What the table holds is the maximum shift of a host atom, gap between filled and empty levels and defect formation energy of 10 sulfur vacancies, and every value comes from a PBEsol calculation run in VASP.

```
crystal    crystal structure                                            defect  max. shift of a host atom (Å)  gap between filled and empty levels (eV)  defect formation energy (eV)
SiSn3S8                    –  S vacancy (site 3 of 3), sheet, cell of 23 atoms                           0.41                                       0.5                         1.654
GeSnSeS                  R3m                       S vacancy, cell of 27 atoms                           0.20                                       0.0                         2.087
Cd8SeS7                 Cmmm         S vacancy (site 3 of 3), cell of 31 atoms                           0.57                                       0.0                         2.113
In2SeS                     –                S vacancy, sheet, cell of 35 atoms                           0.28                                       0.9                         2.420
ZnIn2S4               spinel                       S vacancy, cell of 27 atoms                           1.18                                       0.6                         2.598
Cd2TeS                   R3m         S vacancy (site 1 of 2), cell of 31 atoms                           1.01                                       0.2                         2.736
Mg5ZnS6                 Cmmm         S vacancy (site 2 of 4), cell of 23 atoms                           1.10                                       1.7                         3.058
Lu2CdS4               spinel                       S vacancy, cell of 27 atoms                           1.20                                       1.1                         3.456
Mg3Zn5S8                  Pm         S vacancy (site 6 of 8), cell of 31 atoms                           0.58                                       1.5                         3.879
Mg4TeSe2S                 Cm                       S vacancy, cell of 31 atoms                           0.34                                       1.8                         4.116
```

Most of the time, the crystal with the larger gap between filled and empty levels is also the one with the higher defect formation energy. Take the S vacancy in SiSn3S8 and the S vacancy in Cd8SeS7, though. The gap between filled and empty levels of the S vacancy in SiSn3S8 is larger, 0.5 eV to 0.0 eV, but its defect formation energy, at 1.654 eV, is lower than the 2.113 eV of the S vacancy in Cd8SeS7. Energies of the defects are for atoms exchanged with the pure elements, and the defects are neutral.